# Computed longitudinal speed of sound, shear modulus and maximum zone-centre phonon frequency without LO shift for crystals of two elements

For 7 crystals of two elements, the table gives the longitudinal speed of sound, shear modulus and maximum zone-centre phonon frequency without LO shift. These are calculated values, obtained with revTPSS in VASP 6.6.1.

```
crystal    structure  longitudinal speed of sound (km/s)  shear modulus (GPa)  max. phonon at Γ, no LO shift (cm⁻¹)
BeNi       CsCl type                               7.191               105.32                                   517
ZrN        rock salt                               8.015               154.45                                   502
ScN        rock salt                              10.026               165.57                                   327
NbMo       CsCl type                               6.113                92.58                                   263
PbS        rock salt                               3.647                31.01                                    77
InAs     zinc blende                               3.971                24.88                                   205
HfN        rock salt                               6.010               163.85                                   514
```

There is a tendency for the shear modulus and the longitudinal speed of sound to rise together, so a higher shear modulus usually comes with a higher longitudinal speed of sound. Compare HfN and BeNi. The shear modulus is higher for HfN (163.85 GPa against 105.32 GPa), but the longitudinal speed of sound of HfN is lower (6.010 km/s against 7.191 km/s), contrary to the trend. The crystals ScN and HfN have nearly the same shear modulus, 165.57 GPa and 163.85 GPa, but clearly different values of longitudinal speed of sound, 10.026 km/s and 6.010 km/s. The longitudinal speed of sound spans from 3.647 km/s for PbS to 10.026 km/s for ScN.